The 16 crystals that contain tin in this table are compared by mean nearest-neighbour distance, formation energy and density. The calculations used r2SCAN and were run in VASP. Unlike the calculated properties, the mean atomic mass requires nothing beyond the formula.

```
crystal	mean atomic mass (u)	mean nearest-neighbour distance (Å)	formation energy (eV/atom)	density (g/cm³)
Si8GeSn3 (P31m)	54.5	2.429	0.1519	3.82
Ni2Pd4GeSn2 (Pm)	94.8	2.479	-0.3524	10.07
Sn3Te2S (I4/mmm)	107.2	2.994	-0.2538	5.97
YSn2 (cubic Laves)	108.8	3.244	-0.2190	6.63
MgSnS2 (Pmmm)	51.8	2.680	-0.9612	4.04
CaGeSn2O6 (P4/mmm)	44.6	2.174	-1.7306	5.70
Sn3P4 (P6_3/m)	68.6	2.514	0.2440	3.86
MoSnTe4 (P2/m)	120.8	2.769	-0.0985	6.69
MgCdGeSnO6 (R3)	42.4	1.969	-1.9596	6.42
SiGeSn (P3m1)	73.1	2.528	0.1044	4.72
Ni2Pd4Ge2Sn (Pm)	89.7	2.475	-0.4199	10.11
ZnAg2SnH8 (P3m1)	34.0	1.690	0.4797	3.80
SnPb5S6 (C2/m)	112.3	2.949	-0.6269	7.08
Mg4TiSnO8 (F-43m)	28.0	1.946	-2.8668	4.28
Ba2NbSnO6 (P4/mmm)	58.2	2.218	-2.7815	6.78
CuAu2Sn3 (Cm)	135.6	2.698	-0.0854	10.44
```

YSn2 has the largest mean nearest-neighbour distance in the table (3.244 Å). The smallest mean nearest-neighbour distance is found for ZnAg2SnH8 (1.690 Å). Crystals with a larger mean nearest-neighbour distance tend to have a higher mean atomic mass. MgSnS2 and Ni2Pd4Ge2Sn run against this tendency. Although the mean nearest-neighbour distance of MgSnS2 is larger, 2.680 Å as against 2.475 Å, its mean atomic mass (51.8 u) is lower than that of Ni2Pd4Ge2Sn (89.7 u). The tendency is also broken by Sn3Te2S and CuAu2Sn3. Although the mean nearest-neighbour distance of Sn3Te2S is larger, at 2.994 Å against 2.698 Å, its mean atomic mass of 107.2 u is lower than the 135.6 u of CuAu2Sn3. With mean nearest-neighbour distances of 2.680 Å and 2.698 Å, MgSnS2 and CuAu2Sn3 are almost equal in mean nearest-neighbour distance. Their mean atomic masses, 51.8 u and 135.6 u, are not.